The band gap, surface energy and mean nearest-neighbour distance of films with (11-20) faces

This table holds calculated values, not measured ones: the band gap, surface energy and mean nearest-neighbour distance of 19 films with (11-20) faces, obtained with PBEsol in VASP.

| crystal | crystal structure | film | band gap (eV) | surface energy (J/m²) | mean nearest-neighbour distance (Å) |
|---|---|---|---|---|---|
| V2CO(11-20) | R-3m | 4.4 Å | 0.00 | 2.717 | 1.97 |
| ScAuSi(11-20) | P-6m2 | 4.2 Å | 0.00 | 1.631 | 2.60 |
| LuMg(11-20) | WC type | 4.9 Å | 0.00 | 0.955 | 3.20 |
| Ni2BiAs(11-20) | P-6m2 | 7.6 Å | 0.00 | 0.930 | 2.41 |
| LiCrPBr(11-20) | P3m1 | 3.5 Å | 0.00 | 0.556 | 2.39 |
| TaVC(11-20) | P3m1 | 7.5 Å | 0.00 | 3.643 | 2.02 |
| HfN(11-20) | wurtzite | 8.6 Å | 0.00 | 1.355 | 2.06 |
| HfSiC2(11-20) | P3m1 | 4.9 Å | 0.00 | 2.009 | 1.94 |
| TiWN2(11-20) | P-6m2 | 5.7 Å | 0.00 | 3.178 | 2.04 |
| LuScPCl(11-20) | R3m | 3.8 Å | 0.00 | 1.109 | 2.52 |
| Hf4CN3(11-20) | R-3m | 8.0 Å | 0.00 | 3.283 | 2.16 |
| TaMoN2(11-20) | P3m1 | 6.1 Å | 0.00 | 1.398 | 1.95 |
| AlGa3As2P2(11-20) | R3m | 5.9 Å | 0.24 | 0.841 | 2.38 |
| Na2PdC2(11-20) | P-3m1 | 6.7 Å | 0.51 | 0.460 | 1.90 |
| Ag2BrCl(11-20) | R-3m | 5.9 Å | 0.60 | 0.397 | 2.70 |
| ZrSiC2(11-20) | R3m | 6.6 Å | 0.75 | 1.516 | 1.92 |
| In5As4P(11-20) | R3m | 8.6 Å | 0.92 | 0.543 | 2.59 |
| Mg2PCl(11-20) | P-6m2 | 6.7 Å | 1.58 | 0.355 | 2.53 |
| AlGaAsN(11-20) | P3m1 | 3.6 Å | 2.25 | 0.184 | 1.96 |

The surface energy ranges from 0.184 J/m² for AlGaAsN(11-20) to 3.643 J/m² for TaVC(11-20). On the whole, the surface energy is lower where the band gap is larger, though not in every case. ZrSiC2(11-20) and LiCrPBr(11-20) go against this: with 0.75 eV against 0.00 eV, ZrSiC2(11-20) has the larger band gap, while its surface energy (1.516 J/m²) is higher than that of LiCrPBr(11-20) (0.556 J/m²). Of the crystals in the table, 6 contain carbon. Their mean surface energy is 2.271 J/m², while the others average 1.033 J/m².